Density, formation energy and effective electron mass for crystals of space group Cm

The table holds calculated density, formation energy and effective electron mass. It covers 13 crystals of space group Cm. The method is PBEsol, and the program is SIESTA.

| crystal | density (g/cm³) | formation energy (eV/atom) | electron mass (mₑ) |
|---|---|---|---|
| HfCu2HgSeS3 | 6.6 | −0.63 | 0.521 |
| AlGaIn2O6 | 5.7 | −2.01 | 0.232 |
| Mg5HgTeSe4S | 4.0 | −1.02 | 0.161 |
| YScAlGaN4 | 5.4 | −1.44 | 0.393 |
| ScAl3B2N6 | 3.2 | −1.22 | 1.909 |
| Al4SbAs3 | 3.8 | −0.35 | 0.162 |
| YAl2Ga4InN8 | 5.4 | −0.95 | 0.178 |
| Zr2SnPb3O9 | 8.2 | −2.31 | 0.349 |
| AlGa3O6 | 5.3 | −2.18 | 0.261 |
| LuTa2AlSe8 | 6.4 | −0.77 | 0.482 |
| Li4Sn2S5O | 3.0 | −1.12 | 0.412 |
| Zn2Cd2HgSe5 | 5.9 | −0.50 | 0.045 |
| Ga2In3As2P3 | 4.9 | −0.25 | 0.033 |

The density ranges from 3.0 g/cm³ for Li4Sn2S5O to 8.2 g/cm³ for Zr2SnPb3O9. No clear trend links formation energy and density in these data.